# Point defects in crystals that contain carbon, calculated change in volume per atom and distance to the site's neighbours

Quantum ESPRESSO calculations with PBEsol give the change in volume per atom and distance to the site's neighbours listed here for 11 point defects in crystals that contain carbon.

```
crystal	crystal structure	defect	change in volume (%)	mean distance to neighbours (Å)
CaCd2C3N6	C2/m	16.7% O	8.145	1.2139
YC2	I4/mmm	O-doped, cell of 24 atoms	-0.287	1.3898
SiC	R3m	12.5% Al	2.002	1.9926
MoC	WC type	5.56% Mn	-1.176	2.1231
Nb5C2N3	P-6m2	20% Ti	-1.609	2.1910
Zr3Ta3Al2C4	P-3m1	8.33% N	-0.445	2.2338
Hf3TiC2N2	R3m	16.7% Zr	0.468	2.2831
TiMoCN	P3m1	In-doped, cell of 36 atoms	2.025	2.3022
Hf2Mo2CN	Cmmm	P-doped, cell of 24 atoms	4.356	2.3508
Si3C	P-4m2	16.7% Al	-0.431	2.3883
HfC	I4/mmm	12.5% P, +1% biaxial strain in the (001) plane	2.384	2.4231
```

- Sorting by the distance to the site's neighbours leaves the change in volume per atom without a clear pattern.
- A similar distance to the site's neighbours need not mean a similar change in volume per atom. P-doped Hf2Mo2CN has 2.3508 Å and 4.356 %, Si3C with 16.7% Al has 2.3883 Å and −0.431 %.
- Of all crystals here, CaCd2C3N6 with 16.7% O has the largest change in volume per atom and Nb5C2N3 with 20% Ti the smallest.